The table lists the volume per atom, lattice parameter b and lattice parameter c of 7 crystals of space group P2_1/c that contain sulfur, calculated with SevenNet-l3i5 in SevenNet.

| crystal | volume per atom (Å³) | b (Å) | c (Å) |
|---|---|---|---|
| Na2ZnS2 | 21.826 | 7.086 | 6.89 |
| FeSbS | 16.687 | 5.910 | 6.06 |
| RuAsS | 16.573 | 5.930 | 6.03 |
| Li2SO4 | 12.332 | 5.029 | 8.38 |
| OsAsS | 16.735 | 5.946 | 6.03 |
| FeAsS | 14.477 | 5.676 | 5.75 |
| OsSbS | 19.007 | 6.218 | 6.25 |

In this table, volume per atom and lattice parameter c show no clear relation. The lattice parameter c ranges from 5.75 Å for FeAsS to 8.38 Å for Li2SO4. Mean lattice parameter c: 5.94 Å for the 3 crystals that contain arsenic, 6.89 Å for the others.